## Point defects in crystals that contain antimony: outward shift of the neighbours, defect formation energy and maximum shift of a host atom

Below are 7 point defects in crystals that contain antimony with their outward shift of the neighbours, defect formation energy and maximum shift of a host atom. All values come from MACE-MPA-0 calculations run in MACE.

| crystal | crystal structure | defect | mean outward shift of neighbours (Å) | defect formation energy (eV) | max. shift of a host atom (Å) |
|---|---|---|---|---|---|
| AlGa4InSb6 | P3m1 | Al-on-Ga antisite (site 3 of 4), cell of 36 atoms | −0.005 | 0.0 | 0.006 |
| Al2InSb3 | P3m1 | In-on-Al antisite (site 2 of 2), cell of 24 atoms | 0.114 | 0.1 | 0.151 |
| Ru3Sb | Cu3Au type | Sb-on-Ru antisite, cell of 32 atoms | 0.037 | 0.3 | 0.218 |
| Zr3Ni3Sb4 | I-43d | Ni-on-Zr antisite, cell of 40 atoms | 0.006 | 2.6 | 0.245 |
| GaIn3Sb2As2 | R3m | In vacancy (next to 3 As and 1 Sb), cell of 31 atoms | −0.284 | 1.6 | 0.389 |
| Bi2Sb2Te5S | – | Te vacancy (site 3 of 5), sheet, cell of 19 atoms | −0.022 | 1.0 | 0.435 |
| Ga3In2Sb2As3 | R3m | As vacancy (site 3 of 3), cell of 29 atoms | −0.521 | 1.4 | 1.209 |

The defect formation energy is highest for the Ni-on-Zr antisite in Zr3Ni3Sb4 and lowest for the Al-on-Ga antisite in AlGa4InSb6, with values of 2.6 eV and 0.0 eV. Crystals with a higher defect formation energy mostly have a larger maximum shift of a host atom as well. The Ni-on-Zr antisite in Zr3Ni3Sb4 goes against this tendency. Its defect formation energy is higher than that of the Te vacancy in Bi2Sb2Te5S (2.6 eV against 1.0 eV), yet its maximum shift of a host atom is smaller (0.245 Å against 0.435 Å). Energies of the neutral defects here are computed for atoms taken from or given to the pure elements.